Computed maximum gap near the Fermi level and substitution energy for bromine-doped crystals

This table gathers 9 bromine-doped crystals and gives the maximum gap near the Fermi level and substitution energy of each, as PBE+D3(BJ) predicts them in VASP.

| crystal | crystal structure | defect | max. gap near the Fermi level (eV) | substitution energy (eV) |
|---|---|---|---|---|
| SnS2 | CdI2 type | Br-doped, +1.6% biaxial strain in the (0001) plane, cell of 27 atoms | 1.13 | -0.05 |
| Sn4SeS7 | Cm | Br-doped, cell of 24 atoms | 0.85 | -0.03 |
| PtO2 | CdI2 type | Br-doped, cell of 27 atoms | 0.73 | 2.02 |
| HfS2 | CdI2 type | Br-doped, −3% biaxial strain in the (0001) plane, cell of 27 atoms | 0.69 | 0.15 |
| WMoSe3S | P3m1 | Br-doped, cell of 24 atoms | 0.52 | 0.99 |
| ZrSeS | C2/m | Br-doped, cell of 36 atoms | 0.49 | -0.02 |
| W3MoSe2S6 | Pm | Br-doped, cell of 24 atoms | 0.46 | 1.63 |
| MoS2 | P6_3/mmc | Br-doped, +0.75% biaxial strain in the (0001) plane, cell of 24 atoms | 0.45 | 1.51 |
| TiSnS4 | P-3m1 | Br-doped, −1.2% biaxial strain in the (0001) plane, cell of 24 atoms | 0.38 | -0.37 |

No crystal here has a maximum gap near the Fermi level above that of Br-doped SnS2, 1.13 eV, and none falls below that of Br-doped TiSnS4, 0.38 eV. This set of crystals reveals no clear connection between the maximum gap near the Fermi level and the substitution energy. On average, the maximum gap near the Fermi level comes to 0.48 eV for the 3 crystals that contain molybdenum and to 0.71 eV for the rest. The defect energies apply to neutral defects and count atoms as exchanged with the pure elements.